# Electron mean free path at 300 K and mean nearest-neighbour distance of crystals that contain vanadium

For 17 crystals that contain vanadium, the table gives electron mean free path at 300 K and mean nearest-neighbour distance. The values come from PBEsol calculations that I run in the unnamed plane-wave code. Unlike the other columns, the mean atomic mass follows directly from the formula.

```json
[
  {"crystal": "Ta2VCN2 (Amm2)", "mean atomic mass (u)": 75.5, "electron mean free path at 300 K (nm)": 10.0, "mean nearest-neighbour distance (Å)": 2.00},
  {"crystal": "TiVCN (R3m)", "mean atomic mass (u)": 31.2, "electron mean free path at 300 K (nm)": 3.3, "mean nearest-neighbour distance (Å)": 2.07},
  {"crystal": "VMoN2 (Pnnm)", "mean atomic mass (u)": 43.7, "electron mean free path at 300 K (nm)": 3.5, "mean nearest-neighbour distance (Å)": 2.09},
  {"crystal": "VMo3N4 (P-6m2)", "mean atomic mass (u)": 49.4, "electron mean free path at 300 K (nm)": 3.6, "mean nearest-neighbour distance (Å)": 2.12},
  {"crystal": "Ti2Ta2VN5 (P-6m2)", "mean atomic mass (u)": 57.9, "electron mean free path at 300 K (nm)": 4.2, "mean nearest-neighbour distance (Å)": 2.13},
  {"crystal": "V2GeC (P6_3/mmc)", "mean atomic mass (u)": 46.6, "electron mean free path at 300 K (nm)": 4.9, "mean nearest-neighbour distance (Å)": 2.16},
  {"crystal": "V3Ga2WC2 (P3m1)", "mean atomic mass (u)": 62.5, "electron mean free path at 300 K (nm)": 6.8, "mean nearest-neighbour distance (Å)": 2.18},
  {"crystal": "NbV2C (Cmcm)", "mean atomic mass (u)": 51.7, "electron mean free path at 300 K (nm)": 7.9, "mean nearest-neighbour distance (Å)": 2.23},
  {"crystal": "VSi2 (P6_422)", "mean atomic mass (u)": 35.7, "electron mean free path at 300 K (nm)": 4.2, "mean nearest-neighbour distance (Å)": 2.47},
  {"crystal": "TiV2Si6 (C222)", "mean atomic mass (u)": 35.4, "electron mean free path at 300 K (nm)": 13.7, "mean nearest-neighbour distance (Å)": 2.49},
  {"crystal": "V2Mo (cubic Laves)", "mean atomic mass (u)": 65.9, "electron mean free path at 300 K (nm)": 6.6, "mean nearest-neighbour distance (Å)": 2.59},
  {"crystal": "V2In (I4/mmm)", "mean atomic mass (u)": 72.2, "electron mean free path at 300 K (nm)": 7.6, "mean nearest-neighbour distance (Å)": 2.60},
  {"crystal": "VRh3 (P6_3/mmc)", "mean atomic mass (u)": 89.9, "electron mean free path at 300 K (nm)": 9.8, "mean nearest-neighbour distance (Å)": 2.63},
  {"crystal": "VIr3 (P6_3/mmc)", "mean atomic mass (u)": 156.9, "electron mean free path at 300 K (nm)": 13.2, "mean nearest-neighbour distance (Å)": 2.66},
  {"crystal": "V3W5 (Im-3m)", "mean atomic mass (u)": 134.0, "electron mean free path at 300 K (nm)": 19.2, "mean nearest-neighbour distance (Å)": 2.67},
  {"crystal": "TaV (CsCl type)", "mean atomic mass (u)": 115.9, "electron mean free path at 300 K (nm)": 2.3, "mean nearest-neighbour distance (Å)": 2.71},
  {"crystal": "Ta5V (Cmmm)", "mean atomic mass (u)": 159.3, "electron mean free path at 300 K (nm)": 2.7, "mean nearest-neighbour distance (Å)": 2.76}
]
```

V3W5 has the longest electron mean free path at 300 K in the table, 19.2 nm, and TaV the shortest, 2.3 nm. Sorting by electron mean free path at 300 K does not bring the mean atomic mass into any clear order in this set.